The values of density of states near the Fermi level and defect formation energy in the table come from PBEsol calculations in GPAW on 14 point defects in crystals that contain tantalum.

| crystal | crystal structure | defect | DOS within 0.4 eV of the Fermi level (states/eV per atom) | defect formation energy (eV) |
|---|---|---|---|---|
| TaNbN2 | Pmm2 | Nb-on-Ta antisite (site 2 of 2), cell of 24 atoms | 0.10 | −0.060 |
| TaNbAl6 | Cmmm | Nb-on-Ta antisite, −0.75% biaxial strain in the (010) plane, cell of 32 atoms | 0.16 | −0.429 |
| HfTa2C3 | P-3m1 | Hf vacancy, cell of 23 atoms | 0.26 | 6.497 |
| TaB | Cmcm | B vacancy, cell of 27 atoms | 0.26 | 1.258 |
| TaSi2 | P6_422 | H interstitial, cell of 28 atoms | 0.30 | 0.781 |
| TaWMoS6 | – | S vacancy (next to 1 Mo and 2 Ta), sheet, cell of 26 atoms | 0.41 | 3.126 |
| TaSiC2 | P6_3mc | C vacancy (next to 3 Si and 1 Ta), cell of 31 atoms | 0.41 | 1.772 |
| TaC | P6_3mc | C vacancy (site 2 of 2), cell of 31 atoms | 0.43 | 1.466 |
| TaW6Mo | R-3m | Mo vacancy, cell of 31 atoms | 0.51 | 4.197 |
| Ti2TaAl5 | P4/mmm | Al-on-Ta antisite, cell of 32 atoms | 0.52 | −0.053 |
| Ti3TaSi4 | Pmmm | Si-on-Ta antisite, cell of 32 atoms | 0.57 | 0.653 |
| ScTaGa2Pt2 | Pmc2_1 | Pt vacancy (4-fold site), cell of 23 atoms | 0.58 | 1.992 |
| TaV4Mo | F-43m | Mo-on-Ta antisite, cell of 24 atoms | 0.68 | 0.514 |
| Ta3Nb | Fm-3m | Ta-on-Nb antisite, cell of 32 atoms | 1.29 | −0.009 |

We find no clear link between the density of states near the Fermi level and the defect formation energy in this set.

Defect energies refer to neutral defects, with atoms exchanged with the pure elements.